# Crystals that contain fluorine: band gaps

For 9 crystals that contain fluorine, the band gaps listed here come from calculations with HSE06, carried out in VASP 6.6.1. These calculations started from structures already relaxed with PBEsol. The mean atomic mass listed in the table is not a result of the calculations. It follows directly from the chemical formula.

| crystal | band gap (eV) | mean atomic mass (u) |
|---|---|---|
| PbClF (P4/nmm) | 4.548 | 87.2 |
| Cs2SiF6 (Fm-3m) | 9.454 | 45.3 |
| KMgF3 (cubic perovskite) | 9.527 | 24.1 |
| LaLuF6 (P2/m) | 9.155 | 53.5 |
| TiTl2F6 (P-3m1) | 4.786 | 63.4 |
| Cs2IF (P4/mbm) | 4.263 | 102.9 |
| BaCaF4 (R-3m) | 8.561 | 42.2 |
| KCdF3 (cubic perovskite) | 5.104 | 41.7 |
| LiInF4 (Cmmm) | 6.647 | 33.0 |

Broadly speaking, a larger band gap goes hand in hand with a lower mean atomic mass in this table. The comparison between Cs2SiF6 and LiInF4 breaks the pattern. The band gap is 9.454 eV for Cs2SiF6 and 6.647 eV for LiInF4, but the mean atomic mass of Cs2SiF6, 45.3 u, is higher than the 33.0 u found for LiInF4. Cs2IF has the smallest band gap in the table (4.263 eV), and KMgF3 the largest (9.527 eV).